Listed: maximum zone-centre phonon frequency without LO shift, minimum optical phonon frequency and mean nearest-neighbour distance of 12 crystals that contain lanthanum. All values were calculated with SevenNet-0 in SevenNet 0.13.0.

| crystal | max. phonon at Γ, no LO shift (cm⁻¹) | min. optical phonon at Γ (cm⁻¹) | mean nearest-neighbour distance (Å) |
|---|---|---|---|
| LaLuAl2O6 (P4/mmm) | 853.2 | -111.9 | 2.01 |
| NaLaZr2O6 (Pmm2) | 738.4 | 48.2 | 2.15 |
| LaSc2BiO6 (R32) | 647.1 | -128.2 | 2.16 |
| LaLuSc2O6 (P4/mmm) | 780.8 | -211.2 | 2.17 |
| LaLu2SbO6 (R32) | 618.6 | -111.4 | 2.20 |
| La2HfPbO6 (R-3) | 621.3 | 74.4 | 2.20 |
| BaLaInO4 (I4mm) | 594.9 | -106.7 | 2.24 |
| KLaZr2O6 (P4/mmm) | 742.6 | -82.8 | 2.25 |
| LaTiSeO2 (P4/mmm) | 334.1 | -253.9 | 2.30 |
| LaHfFe4Si4 (C2/m) | 429.7 | 78.7 | 2.39 |
| LaRu2Si2 (I4/mmm) | 328.5 | 76.3 | 2.57 |
| LaGaHg (P-6m2) | 136.8 | 36.4 | 2.98 |

The mean nearest-neighbour distance and the maximum zone-centre phonon frequency without LO shift tend to move in opposite directions. KLaZr2O6 and LaLu2SbO6 run against this. KLaZr2O6 has the larger mean nearest-neighbour distance (2.25 Å against 2.20 Å), but its maximum zone-centre phonon frequency without LO shift, 742.6 cm⁻¹, is higher than the 618.6 cm⁻¹ of LaLu2SbO6. Negative entries in the table of phonon frequencies denote imaginary frequencies. Where they occur, the structure is not stable in this form.